# A look at work function and density of states near the Fermi level in films that contain silicon

Using VASP and rev-vdW-DF2, we calculated the work function and density of states near the Fermi level for 12 films that contain silicon, and the table shows the results. The crystal structures were relaxed beforehand with PBE, a different method from the one used for these values.

| crystal | crystal structure | film | work function (eV) | DOS within 0.2 eV of the Fermi level (states/eV per atom) |
|---|---|---|---|---|
| TaIrSi(010) | Pnma | 7.6 Å | 5.10 | 0.691 |
| Pd2SiGe(100) | Pmn2_1 | 3.5 Å | 4.93 | 0.405 |
| Ni3Si2Ge(001) | – | 8 Å, Ge at the surface | 4.75 | 0.386 |
| NiSi(001) | – | 8 Å, Si at the surface | 4.70 | 0.478 |
| W2MoSi3Ge3(010) | Cm | 9.3 Å | 4.65 | 0.616 |
| VW3Si8(010) | Immm | 11.8 Å | 4.62 | 0.569 |
| W3Si4Ge2(010) | Fmm2 | 13.9 Å | 4.59 | 0.562 |
| VSi2(0001) | P6_422 | 8.5 Å | 4.37 | 1.008 |
| AlNi3Si2(001) | – | 8 Å, Al at the surface | 4.20 | 0.414 |
| ZrSi2(110) | Fddd | 11.0 Å | 4.10 | 0.484 |
| Zr2SiGe(010) | P2_1/m | 7.7 Å | 3.80 | 0.531 |
| TiSi(100) | Pnma | 16.3 Å | 3.25 | 0.538 |

Sorting the crystals by density of states near the Fermi level does not bring any clear order to their work functions. Of all the crystals here, TaIrSi(010) has the largest work function (5.10 eV) and TiSi(100) the smallest (3.25 eV).